Density and formation energy for a set of crystals of three elements

The table below gives the density and formation energy of 11 crystals of three elements. All values were calculated with PBEsol in CP2K 2026.2.

```
crystal           density (g/cm³)  formation energy (eV/atom)
LiTi2O4 (spinel)            3.759                       -2.96
Li2SiO3 (Cmc2_1)            2.500                       -2.57
Rb3TaO8 (I-42m)             4.649                       -1.54
KNbSe3 (R3m)                4.513                       -0.74
Cd5Se4O (I4/mmm)            7.007                       -0.52
Sn5PbTe6 (C2/m)             6.629                       -0.38
HfTaAl4 (F-43m)             7.928                       -0.29
Cu2ICl (R-3m)               6.229                       -0.08
WSb2Se6 (Aea2)              6.188                       -0.02
Ni2SbBr (P-6m2)             7.575                       -0.01
SiGe3Pb2 (P3m1)             6.484                        0.23
```

- No crystal in the table exceeds the density of HfTaAl4, which is 7.928 g/cm³, and none falls below that of Li2SiO3, which is 2.500 g/cm³.
- There is a tendency for the formation energy to be higher when the density is higher.
- One exception is Cd5Se4O. Its density is higher than that of WSb2Se6 (7.007 g/cm³ against 6.188 g/cm³), and still its formation energy, at -0.52 eV/atom, is lower than that of WSb2Se6, at -0.02 eV/atom.
- Likewise, HfTaAl4 does not follow the tendency when set beside SiGe3Pb2. Although HfTaAl4 has a higher density than SiGe3Pb2 (7.928 g/cm³ and 6.484 g/cm³), its formation energy is lower, at -0.29 eV/atom against 0.23 eV/atom for SiGe3Pb2.